### Results for sheets that contain tin: calculated density of states near the Fermi level, work function and mean nearest-neighbour distance

The 6 sheets that contain tin considered here were each calculated with PBEsol, using VASP, and their density of states near the Fermi level, work function and mean nearest-neighbour distance are collected in the table.

<table>
<tr><th>crystal</th><th>DOS within 0.2 eV of the Fermi level (states/eV per atom)</th><th>work function (eV)</th><th>mean nearest-neighbour distance (Å)</th></tr>
<tr><td>ReSnS4</td><td>0.19</td><td>5.479</td><td>2.415</td></tr>
<tr><td>Nb3SnS8</td><td>0.49</td><td>5.434</td><td>2.473</td></tr>
<tr><td>MoSnSe4</td><td>0.56</td><td>5.213</td><td>2.554</td></tr>
<tr><td>NbSnSe4</td><td>0.43</td><td>5.380</td><td>2.611</td></tr>
<tr><td>HfSn2Te4Se2</td><td>0.24</td><td>5.200</td><td>2.782</td></tr>
<tr><td>SnTe2</td><td>0.50</td><td>5.052</td><td>2.935</td></tr>
</table>

The mean nearest-neighbour distance ranges from 2.415 Å for ReSnS4 to 2.935 Å for SnTe2. The data suggest an inverse tendency: where the work function is larger, the mean nearest-neighbour distance is usually smaller. One departure from the trend concerns NbSnSe4 and MoSnSe4. With 5.380 eV against 5.213 eV, NbSnSe4 has the larger work function, but its mean nearest-neighbour distance (2.611 Å) is larger than that of MoSnSe4 (2.554 Å).